The table lists the work function and surface energy of 11 films with (101) faces, calculated with PBEsol in the unnamed code.

```
crystal,crystal structure,film,work function (eV),surface energy (J/m²)
W2B(101),I4/mcm,9.0 Å,4.45,3.682
Ti4AlRu5(101),P4/mmm,11.9 Å,3.69,3.208
V8Au(101),I4/mmm,11.6 Å,3.82,2.759
Mg2TaPt3(101),P4/mmm,11.1 Å,4.31,2.047
Zr2Fe(101),I4/mcm,4.2 Å,3.67,1.878
V5S4(101),I4/m,8.8 Å,3.80,1.859
PdPt(101),P4/mmm,6.7 Å,5.60,1.830
Sc3AlCu2(101),P4/mmm,6.1 Å,3.70,1.707
Ba2LuCu3O6(101),P4/mmm,10.9 Å,3.49,0.946
NiIrSn4(101),P4/mmm,3.6 Å,4.17,0.866
FeBi2(101),I4/mcm,6.5 Å,4.15,0.506
```

Within this table, surface energy does not follow work function in any evident way.